Table of maximum zone-centre phonon frequency without LO shift, basal-plane Drude plasma energy and bulk modulus for crystals of space group I4/mmm that contain silver

Calculated values of maximum zone-centre phonon frequency without LO shift, basal-plane Drude plasma energy and bulk modulus are given below for 10 crystals of space group I4/mmm that contain silver. All calculations were performed with PBEsol in VASP.

```
crystal   max. phonon at Γ, no LO shift (cm⁻¹)  basal-plane Drude plasma energy (eV)  bulk modulus (GPa)
AgSn3                                      125                                 7.963                  63
SrAg2Ge2                                   226                                 4.921                  73
YAg2                                       176                                 4.771                  88
Al3Ag                                      290                                10.280                  92
Al4Ag                                      308                                 9.884                  92
LuAg2                                      142                                 5.142                  96
ScAg2                                      219                                 4.501                 104
YAg2B2C                                   1446                                 5.088                 149
Ag3Pt                                      189                                 6.479                 153
AgRu3                                      230                                 7.053                 275
```

No consistent tendency links the maximum zone-centre phonon frequency without LO shift to the basal-plane Drude plasma energy among the listed crystals.